Results for crystals that contain tellurium: minimum direct gaps

For 11 crystals that contain tellurium, the minimum direct gaps were calculated with PBE0@PBE using GPAW 26.7.0, and the results are given below. These calculations were performed on structures that had already been relaxed at the PBE level. Unlike the other columns, the mean atomic mass is determined by the composition alone and does not come from the calculations.

```
crystal,structure,minimum direct gap (eV),mean atomic mass (u)
Na2Te,Pnma,2.984,58
Zn4TeSe2S,P3m1,1.896,72
MgZnCd2Te4,Cm,2.420,103
Mg3TeSeS,P3m1,2.895,52
La2ZnP2Te,P-6m2,3.132,89
CsAlTeSe,Fmmm,3.704,92
Ge3TeSeS,Cm,1.471,76
Ge2SnTe2S,Cm,1.449,92
ZnCdTe2,R3m,2.030,108
Al2CdTe4,I-4,2.977,97
SrTe,rock salt,4.035,108
```

The largest minimum direct gap in the table is found for SrTe (4.035 eV), the smallest for Ge2SnTe2S (1.449 eV). No clear relation between the minimum direct gap and the mean atomic mass is seen in this table.

When the table is divided into the 4 crystals that contain sulfur and the rest, mean values of the minimum direct gap of 1.928 eV and 3.040 eV are found. Na2Te and Al2CdTe4 have nearly the same minimum direct gap (2.984 eV and 2.977 eV), but clearly different values of the mean atomic mass (58 u and 97 u).

The ability to make all of these crystals is not demonstrated by the calculations. Some exist only on paper.